A survey of minimum direct gaps in crystals of space group R3m that contain phosphorus

Listed below are 7 crystals of space group R3m that contain phosphorus together with their minimum direct gaps, as calculated with LDA in Elk 10.4.9. All structures were first relaxed with PBEsol and then used as they were. It should be kept in mind that the mean atomic mass follows from the formula alone and is not a computed result.

<table>
<tr><th>crystal</th><th>mean atomic mass (u)</th><th>minimum direct gap (eV)</th></tr>
<tr><td>Al2SbP</td><td>52</td><td>0.3</td></tr>
<tr><td>ZnInPS</td><td>61</td><td>0.6</td></tr>
<tr><td>AlInP2</td><td>51</td><td>1.4</td></tr>
<tr><td>ZnGaPS</td><td>50</td><td>1.6</td></tr>
<tr><td>GaAlP2</td><td>40</td><td>1.7</td></tr>
<tr><td>ZnAlPS</td><td>39</td><td>1.9</td></tr>
<tr><td>Al2AsP</td><td>40</td><td>2.1</td></tr>
</table>

In this set, no crystal exceeds Al2AsP in minimum direct gap (2.1 eV), and none falls below Al2SbP (0.3 eV). There is a general tendency for the minimum direct gap to be smaller where the mean atomic mass is higher.

Compare ZnInPS with Al2SbP. Although ZnInPS has the higher mean atomic mass (61 u versus 52 u), its minimum direct gap of 0.6 eV is larger than that of Al2SbP, which is 0.3 eV. A clear group trend appears in ZnAlPS 1.9 eV, ZnGaPS 1.6 eV, ZnInPS 0.6 eV, where the minimum direct gap decreases step by step as one element moves down its group.